Computed maximum gap near the Fermi level, maximum atomic spin moment and change in volume per atom of point defects in crystals that contain oxygen

This table covers 16 point defects in crystals that contain oxygen. For each crystal it gives maximum gap near the Fermi level, maximum atomic spin moment and change in volume per atom, as calculated with PBEsol in VASP 6.6.1.

```
crystal    crystal structure                                                                defect  max. gap near the Fermi level (eV)  max. spin moment of an atom (μB)  change in volume (%)
Si3SnO8                   C2                                            In-doped, cell of 24 atoms                               3.151                              0.13                  7.30
LiAlO2                  R-3m  P-doped, −0.75% biaxial strain in the (0001) plane, cell of 28 atoms                               4.192                              0.31                  4.87
NaLiNb2O6                 R3                                                               16.7% N                               1.255                              0.50                  3.46
Si3GeO8                 Cmmm                                            Ag-doped, cell of 48 atoms                               2.707                              0.38                  3.04
K2CdSe2O6               R-3m                                            Bi-doped, cell of 44 atoms                               3.350                              0.20                  2.40
ScBO3                   R-3c                                                              12.5% Sn                               2.636                              0.35                  1.92
KPTeH2O3                  Cm                                            Si-doped, cell of 32 atoms                               2.852                              0.18                  1.41
AlGaO3                  C2/m                                            Zn-doped, cell of 30 atoms                               3.313                              0.13                  0.81
TiO2                   Fd-3m                                            Ga-doped, cell of 24 atoms                               3.425                              0.09                  0.15
MgZnO2                   R3m                                            Ni-doped, cell of 32 atoms                               0.642                              1.52                 -0.26
ZrHf2TiO8              P-42m                                            Ta-doped, cell of 24 atoms                               3.335                              0.38                 -0.46
CrInO3                   R3c                                            Co-doped, cell of 40 atoms                               0.446                              2.79                 -0.99
Na2CaOF2              P4/mmm     Ag-doped, +1% biaxial strain in the (001) plane, cell of 24 atoms                               1.672                              0.43                 -1.87
ZnCdSn2O6                 R3                                            Al-doped, cell of 40 atoms                               1.312                              0.09                 -1.97
MgSnO3                   R32                                                                25% Ga                               2.483                              0.17                 -2.43
SiO2                P4_12_12                                                               12.5% B                               5.399                              0.19                 -6.42
```

Sorting the table by the change in volume per atom does not bring the maximum gaps near the Fermi level into any clear order.